### Calculated outward shift of the neighbours, maximum gap near the Fermi level, maximum shift of a host atom and defect formation energy for point defects in crystals that contain oxygen

This page collects calculated outward shift of the neighbours, maximum gap near the Fermi level, maximum shift of a host atom and defect formation energy for 7 point defects in crystals that contain oxygen. The calculations used vdW-DF-cx in SIESTA.

| crystal | crystal structure | defect | mean outward shift of neighbours (Å) | max. gap near the Fermi level (eV) | max. shift of a host atom (Å) | defect formation energy (eV) |
|---|---|---|---|---|---|---|
| Sn3PbO8 | Cmmm | O vacancy (site 1 of 3), cell of 23 atoms | −0.03 | 0.57 | 0.678 | 2.48 |
| LiCu3O2 | R-3m | Li vacancy, cell of 23 atoms | −0.22 | 1.29 | 0.217 | 2.81 |
| Li8PbO6 | R-3 | O vacancy, cell of 29 atoms | 0.18 | 1.18 | 0.523 | 3.56 |
| Ba2TiPbO6 | Fm-3m | Pb-on-Ba antisite, cell of 30 atoms | 0.01 | 1.14 | 0.199 | 4.71 |
| ZrTi2Pb3O9 | Pm | Pb vacancy (6-fold site), cell of 29 atoms | 0.21 | 1.47 | 0.585 | 4.71 |
| KCaCO3F | P-6m2 | O vacancy, cell of 27 atoms | −0.24 | 3.36 | 0.240 | 4.72 |
| MgZn2O3 | I-4m2 | Zn vacancy, cell of 29 atoms | 0.15 | 1.76 | 0.194 | 6.38 |

Crystals with a larger maximum gap near the Fermi level mostly have a higher defect formation energy as well. The Li vacancy in LiCu3O2 breaks the pattern when set beside the Pb-on-Ba antisite in Ba2TiPbO6. Its maximum gap near the Fermi level is larger (1.29 eV against 1.14 eV). Its defect formation energy, however, is lower (2.81 eV against 4.71 eV).

Defect energies are given for atoms exchanged with the pure elements. The defects themselves are neutral.